**Point defects in crystals that contain aluminium: defect formation energy and gap between filled and empty levels**

This table covers 8 point defects in crystals that contain aluminium and gives defect formation energy and gap between filled and empty levels for each. The values come from PBEsol calculations run in VASP.

| crystal | crystal structure | defect | defect formation energy (eV) | gap between filled and empty levels (eV) |
|---|---|---|---|---|
| Al2Ga2InN5 | R3m | Cu interstitial, cell of 31 atoms | 4.2 | 0.00 |
| Sc3AlN4 | R-3m | Sc-on-Al antisite, cell of 32 atoms | −1.3 | 0.03 |
| Al5Ga3Te4Se4 | – | Ga-on-Se antisite (site 1 of 3), sheet, cell of 32 atoms | 3.2 | 0.00 |
| GaAlN2 | Cm | N vacancy (site 3 of 6), cell of 23 atoms | 5.3 | 0.00 |
| AlAs | Pa-3 | As-on-Al antisite, cell of 32 atoms | 2.0 | 0.51 |
| Al2Ga3In2As7 | Cm | As vacancy (next to 3 Al and 1 In), cell of 27 atoms | 3.2 | 0.00 |
| AlGaPN | Pmn2_1 | Ga-on-P antisite, cell of 32 atoms | 2.1 | 0.11 |
| AlInSbP | R3m | P vacancy, cell of 27 atoms | 2.7 | 0.00 |

No crystal in the table exceeds the N vacancy in GaAlN2 in defect formation energy, at 5.3 eV. None falls below the Sc-on-Al antisite in Sc3AlN4, at −1.3 eV. Where the gap between filled and empty levels is larger, the defect formation energy is mostly lower. Exceptions exist. Take the As-on-Al antisite in AlAs: its gap between filled and empty levels, 0.51 eV, is larger than that of the Sc-on-Al antisite in Sc3AlN4, 0.03 eV. Yet its defect formation energy, 2.0 eV, is higher than that of the Sc-on-Al antisite in Sc3AlN4, −1.3 eV. The crystals that contain gallium, 5 of them, have a mean defect formation energy of 3.6 eV. For those that do not, it is 1.1 eV.